Computed maximum zone-centre phonon frequency without LO shift, density and mean nearest-neighbour distance of crystals of space group Cmcm

For 10 crystals of space group Cmcm, the maximum zone-centre phonon frequency without LO shift, density and mean nearest-neighbour distance were computed at the MACE-MPA-0 level with MACE 0.3.16. The values are given in the table.

<table>
<tr><th>crystal</th><th>max. phonon at Γ, no LO shift (cm⁻¹)</th><th>density (g/cm³)</th><th>mean nearest-neighbour distance (Å)</th></tr>
<tr><td>Na2TeO4</td><td>771.8</td><td>3.488</td><td>1.984</td></tr>
<tr><td>Ti2V</td><td>219.3</td><td>5.145</td><td>2.609</td></tr>
<tr><td>CaCuTeO</td><td>464.1</td><td>5.405</td><td>2.275</td></tr>
<tr><td>Ti2Nb</td><td>214.6</td><td>5.964</td><td>2.762</td></tr>
<tr><td>LaBiTe3</td><td>144.0</td><td>6.914</td><td>3.062</td></tr>
<tr><td>ZrGe2</td><td>245.7</td><td>7.184</td><td>2.696</td></tr>
<tr><td>ZrSn2</td><td>193.7</td><td>7.880</td><td>2.980</td></tr>
<tr><td>Ti2Ta</td><td>178.4</td><td>8.743</td><td>2.778</td></tr>
<tr><td>Nb3Mo</td><td>229.7</td><td>8.893</td><td>2.794</td></tr>
<tr><td>HfVH3</td><td>1589.1</td><td>9.047</td><td>1.848</td></tr>
</table>

Among these crystals, the maximum zone-centre phonon frequency without LO shift was highest for HfVH3, with 1589.1 cm⁻¹, and lowest for LaBiTe3, with 144.0 cm⁻¹. A higher maximum zone-centre phonon frequency without LO shift was, as a rule, accompanied by a smaller mean nearest-neighbour distance. The comparison of Nb3Mo with Ti2Nb ran counter to this: a maximum zone-centre phonon frequency without LO shift of 229.7 cm⁻¹ against 214.6 cm⁻¹ came with a mean nearest-neighbour distance of 2.794 Å against 2.762 Å, so the mean nearest-neighbour distance of Nb3Mo was larger. Replacing one element by the next heavier member of its group decreased the maximum zone-centre phonon frequency without LO shift at each step: Ti2V 219.3 cm⁻¹, Ti2Nb 214.6 cm⁻¹, Ti2Ta 178.4 cm⁻¹.